The following table gives the elastic constant C11, elastic constant C44, bulk modulus and density for 6 crystals that contain silver. The values are results of r2SCAN calculations run in the unnamed plane-wave code.

| crystal | structure | C11 (GPa) | C44 (GPa) | bulk modulus (GPa) | density (g/cm³) |
|---|---|---|---|---|---|
| AgInTe2 | I-42d | 52.97 | 20 | 41.57 | 5.8 |
| LiAg3O2 | R-3m | 78.74 | 6 | 74.62 | 6.2 |
| InCuAg | half-Heusler | 100.70 | 13 | 81.46 | 8.3 |
| ScAg | CsCl type | 115.57 | 48 | 89.41 | 6.4 |
| Ag3Pt | Cu3Au type | 163.47 | 55 | 136.48 | 13.0 |
| LiTaNbAgO6 | R3 | 196.70 | 40 | 115.77 | 6.9 |

Among the entries, LiTaNbAgO6 has the highest elastic constant C11, at 196.70 GPa, and AgInTe2 has the lowest elastic constant C11, at 52.97 GPa. The data suggest that bulk modulus and elastic constant C11 are linked, in the sense that a higher elastic constant C11 is mostly found together with a higher bulk modulus. The trend does not hold for all pairs. The bulk modulus of Ag3Pt is higher than that of LiTaNbAgO6 (136.48 GPa against 115.77 GPa), but its elastic constant C11 is lower (163.47 GPa against 196.70 GPa).